Maximum atomic spin moments for a set of crystals that contain vanadium

The table lists the maximum atomic spin moments of 15 crystals that contain vanadium, calculated with PBE in GPAW. Mean atomic masses are taken from the formulas, not from the calculations.

| crystal | structure | mean atomic mass (u) | max. spin moment of an atom (μB) |
|---|---|---|---|
| VSe2 | Pnnm | 69.63 | 1.25 |
| NbVMo2O10 | P4mm | 35.41 | 0.54 |
| NbVCrN3 | P-62m | 39.64 | 1.10 |
| V4Mn3PbO12 | Im-3 | 38.39 | 3.84 |
| HfTiV2O8 | Immm | 38.02 | 0.98 |
| TiNbVO6 | Cm | 31.97 | 1.59 |
| TiVO4 | P2 | 27.13 | 0.92 |
| TiVO4 | Cm | 27.13 | 0.97 |
| Hf2TiVO8 | P2/m | 48.65 | 0.98 |
| Sr2VCrO6 | Fm-3m | 37.42 | 2.23 |
| VWS4 | Cmmm | 60.50 | 0.40 |
| V4SeS7 | R3m | 42.26 | 0.90 |
| Zr2VRu3Si3 | Amm2 | 68.98 | 0.96 |
| V4W4Si3Sn | P-43m | 95.17 | 1.09 |
| Hf2TiVO8 | Cm | 48.65 | 0.94 |

- Of all entries, V4Mn3PbO12 has the largest maximum atomic spin moment (3.84 μB) and VWS4 the smallest (0.40 μB).
- Here the mean atomic mass says little about the maximum atomic spin moment.
- V4Mn3PbO12 and HfTiV2O8 have nearly the same mean atomic mass, 38.39 u and 38.02 u, but clearly different maximum atomic spin moments, 3.84 μB and 0.98 μB.